Calculated band gaps for crystals that contain sodium

This table gives the band gaps of 18 crystals that contain sodium. The values are results of calculations with LDA in SIESTA 5.4.2. The crystal structures had been relaxed beforehand with PBEsol. The mean atomic mass is not a result of the calculations. It follows directly from the formula.

<table>
<tr><th>crystal</th><th>structure</th><th>band gap (eV)</th><th>mean atomic mass (u)</th></tr>
<tr><td>NaGa8Ag</td><td>C2/m</td><td>0.000</td><td>69</td></tr>
<tr><td>NaGa8Pd</td><td>C2/m</td><td>0.000</td><td>69</td></tr>
<tr><td>NaMnSb</td><td>P4/nmm</td><td>0.000</td><td>67</td></tr>
<tr><td>NaZnGa8</td><td>C2/m</td><td>0.000</td><td>65</td></tr>
<tr><td>Na2LiCuTe2</td><td>P-6m2</td><td>0.895</td><td>62</td></tr>
<tr><td>NaTaO3</td><td>Pnma</td><td>2.506</td><td>50</td></tr>
<tr><td>Na2HfVO4</td><td>P4/mmm</td><td>0.000</td><td>42</td></tr>
<tr><td>NaZnP</td><td>P4/nmm</td><td>0.990</td><td>40</td></tr>
<tr><td>Na2Li2TaNb3O12</td><td>R3</td><td>3.002</td><td>36</td></tr>
<tr><td>NaNbO3</td><td>P4/mbm</td><td>1.539</td><td>33</td></tr>
<tr><td>Na2SnAsCO7</td><td>P2_1/m</td><td>0.000</td><td>30</td></tr>
<tr><td>Na2NbVO6</td><td>Fm-3m</td><td>0.483</td><td>29</td></tr>
<tr><td>Na2SiSnCO7</td><td>P2_1/m</td><td>3.127</td><td>26</td></tr>
<tr><td>Na2GaBC2</td><td>P-6m2</td><td>0.000</td><td>25</td></tr>
<tr><td>Na2SO4</td><td>Fddd</td><td>4.883</td><td>20</td></tr>
<tr><td>NaLi3H8N4</td><td>I-4</td><td>2.497</td><td>7</td></tr>
<tr><td>NaLi2H3</td><td>P-3m1</td><td>3.501</td><td>7</td></tr>
<tr><td>NaBH4</td><td>P4_2/nmc</td><td>5.924</td><td>6</td></tr>
</table>

The mean atomic mass and the band gap tend to move in opposite directions. Where the mean atomic mass is higher, the band gap is mostly smaller. Not every pair follows this. NaTaO3 has a mean atomic mass of 50 u, and Na2GaBC2 one of 25 u. The band gap of NaTaO3 is larger, however, at 2.506 eV compared with 0.000 eV. Of the crystals listed, 3 contain hydrogen. Their mean band gap is 3.974 eV. The mean for the remainder is 1.162 eV.